# Comparison of crystals of space group Pc by formation energy and shear modulus

We calculate formation energy and shear modulus for 16 crystals of space group Pc with PET-OMat-S, using UPET 0.3.1, and list them below.

\begin{tabular}{lrr}
\hline
crystal & formation energy (eV/atom) & shear modulus (GPa) \\
\hline
Zr2TaNbC2N2 & -1.134 & 147.50 \\
Ta2AsP & -0.703 & 105.45 \\
Ti3MoN2 & -1.112 & 86.74 \\
CoNi2PdPt & 0.019 & 85.60 \\
HfSnS4 & -0.821 & 36.30 \\
HfTiS4 & -1.254 & 40.65 \\
TaNbSbAs & -0.243 & 71.06 \\
CoNi2Cu4Ir & 0.045 & 69.15 \\
CoNiRhRu & 0.095 & 105.44 \\
MgAs3P & -0.224 & 27.31 \\
Li2AlGaSe4 & -1.007 & 18.68 \\
Zn2GeSnN4 & -0.113 & 76.85 \\
In4SbAs3 & -0.194 & 23.09 \\
CeYZn2Cu2P4 & -0.774 & 39.10 \\
AlBSbAs & 0.181 & 44.30 \\
Na2AlGaTe4 & -0.646 & 7.27 \\
\hline
\end{tabular}

The formation energy is highest for AlBSbAs, at 0.181 eV/atom, and lowest for HfTiS4, at −1.254 eV/atom. No clear trend links formation energy to shear modulus in this table. Averaged over the 3 crystals that contain cobalt, the formation energy is 0.053 eV/atom. The others average −0.619 eV/atom. The shear modulus of Zr2TaNbC2N2, 147.50 GPa, differs clearly from that of Ti3MoN2, 86.74 GPa, although their formation energies are close (−1.134 eV/atom and −1.112 eV/atom).